**Calculated minimum direct gaps of crystals that contain oxygen**

Calculations with LDA+U, carried out in SIESTA 5.4.2, gave the minimum direct gaps of 8 crystals that contain oxygen shown in the table. These calculations were performed on structures previously relaxed with HSE06. The mean atomic mass was not calculated but followed directly from the formula of each crystal.

\begin{tabular}{lrrr}
\hline
crystal & structure & mean atomic mass (u) & minimum direct gap (eV) \\
\hline
ZrCdO3 & R-3 & 50.33 & 3.25 \\
Ba2Sc3GaO8 & P3 & 43.37 & 3.42 \\
Ti3Pb2O8 & C2/m & 52.77 & 2.40 \\
Ba2Al3GaO8 & P3 & 39.52 & 3.94 \\
Ba2GaIn3O8 & P3 & 58.35 & 1.74 \\
SrNiO3 & P6\_3mc & 38.86 & 1.67 \\
Sr2TiO4 & I4/mmm & 41.01 & 2.59 \\
BiFeO3 & R3c & 62.56 & 2.18 \\
\hline
\end{tabular}

No clear relation between the mean atomic mass and the minimum direct gap was found in this table. For Ba2Al3GaO8 and SrNiO3, the mean atomic mass was almost equal, 39.52 u versus 38.86 u, while the minimum direct gap was 3.94 eV for Ba2Al3GaO8 and 1.67 eV for SrNiO3.